The table below gives the minimum optical phonon frequency and mean nearest-neighbour distance of 15 crystals with the Heusler structure, calculated with WC in SIESTA.

```
crystal  min. optical phonon at Γ (cm⁻¹)  mean nearest-neighbour distance (Å)
Cs2BrF                            -65.45                               3.4479
CuHg2Bi                            48.35                               3.0233
Cs2IBr                             56.97                               3.7847
NaHg2Bi                            61.11                               3.1706
LiHg2Bi                            65.64                               3.1152
Cs2BrCl                            66.20                               3.5878
LiPdSn2                            85.57                               2.9118
Mg2CdAg                            89.37                               2.9125
LaInCu2                            91.24                               2.9261
LiIn2Pd                           117.03                               2.8435
LiGa2Pd                           133.07                               2.6514
MnTlNi2                           165.44                               2.6133
LiAl2Pd                           195.66                               2.6337
V2RuMo                            200.67                               2.6076
VAlFe2                            253.48                               2.4487
```

Taken as a whole, the table suggests that a smaller mean nearest-neighbour distance usually accompanies a higher minimum optical phonon frequency. Cs2BrCl and CuHg2Bi illustrate an exception: the minimum optical phonon frequency of Cs2BrCl (66.20 cm⁻¹) is higher than that of CuHg2Bi (48.35 cm⁻¹), but the mean nearest-neighbour distance of Cs2BrCl (3.5878 Å) is larger than that of CuHg2Bi (3.0233 Å). Cs2IBr and Cs2BrF also run against the tendency, in that the higher minimum optical phonon frequency belongs to Cs2IBr (56.97 cm⁻¹, against -65.45 cm⁻¹ for Cs2BrF), while the mean nearest-neighbour distance of Cs2IBr, 3.7847 Å, is larger than the 3.4479 Å found for Cs2BrF. Along the series LiAl2Pd 2.6337 Å, LiGa2Pd 2.6514 Å, LiIn2Pd 2.8435 Å, in which a single element is replaced by the one below it in the same group, the mean nearest-neighbour distance rises at every step. The mean nearest-neighbour distance ranges from 2.4487 Å for VAlFe2 up to 3.7847 Å for Cs2IBr. Where the table shows a negative frequency, the mode is in fact imaginary. This means the structure in question is not stable in its present form.